This entry holds the maximum atomic spin moments of 10 crystals that contain nickel, as calculated with PBE in Quantum ESPRESSO 7.5. The crystal structures had been relaxed with PBEsol before these calculations. Unlike the other columns, the mean atomic mass is taken from the formula rather than calculated.

```
crystal,mean atomic mass (u),max. spin moment of an atom (μB)
VNiAs2 (Pmn2_1),65,0.71
Al6Co2NiCuPt2 (Pmm2),66,0.61
Ta4CoNi (P4/mmm),140,0.62
MnCoNiGe (F-43m),61,3.20
ZnIn4NiO8 (F-43m),51,1.52
Mn3NiO (P4/mmm),48,2.80
LaFeNi4 (P-6m2),72,2.55
CoNi2Pt2 (R3m),113,1.92
Fe7NiPt8 (Cmmm),126,2.98
Mn2NiCuSb2 (P-4m2),79,3.76
```

There is no clear link between maximum atomic spin moment and mean atomic mass in this set. The 3 crystals that contain manganese have a mean maximum atomic spin moment of 3.25 μB, the others one of 1.56 μB. Al6Co2NiCuPt2 and Ta4CoNi are almost equal in maximum atomic spin moment, at 0.61 μB and 0.62 μB, but clearly apart in mean atomic mass, at 66 u and 140 u.

The calculations do not establish that each of these crystals can be made. Some of them are, for now, only on paper.